# Calculated maximum atomic spin moment, lattice parameter a and density of states near the Fermi level for crystals of space group R3 that contain oxygen

This page collects the maximum atomic spin moment, lattice parameter a and density of states near the Fermi level of 8 crystals of space group R3 that contain oxygen, as calculated with PBE in the unnamed code. The mean atomic mass depends only on the formula, so it is not an outcome of the calculations.

```
crystal    max. spin moment of an atom (μB)  a (Å)  DOS within 0.2 eV of the Fermi level (states/eV per atom)  mean atomic mass (u)
VAl2BiO6                               1.52  5.212                                                       0.54                  41.0
TiRu2BiO6                              0.39  5.218                                                       0.52                  55.5
TiAl2BiO6                              0.68  5.231                                                       0.51                  40.7
Al2RuBiO6                              0.57  5.248                                                       0.45                  46.0
Fe2RuSbO6                              3.43  5.283                                                       0.54                  43.1
TiFe2BiO6                              3.38  5.333                                                       0.74                  46.5
Fe2RuBiO6                              3.38  5.366                                                       0.52                  51.8
FeRuBi2O6                              3.45  5.663                                                       0.69                  67.1
```

Broadly speaking, crystals whose lattice parameter a is larger mostly have a larger maximum atomic spin moment too. This does not hold for Al2RuBiO6 and VAl2BiO6. The lattice parameter a of Al2RuBiO6 is larger (5.248 Å against 5.212 Å), but its maximum atomic spin moment of 0.57 μB is smaller than the 1.52 μB of VAl2BiO6. Taking only the 4 crystals that contain iron, the mean maximum atomic spin moment is 3.41 μB. For the others it is 0.79 μB.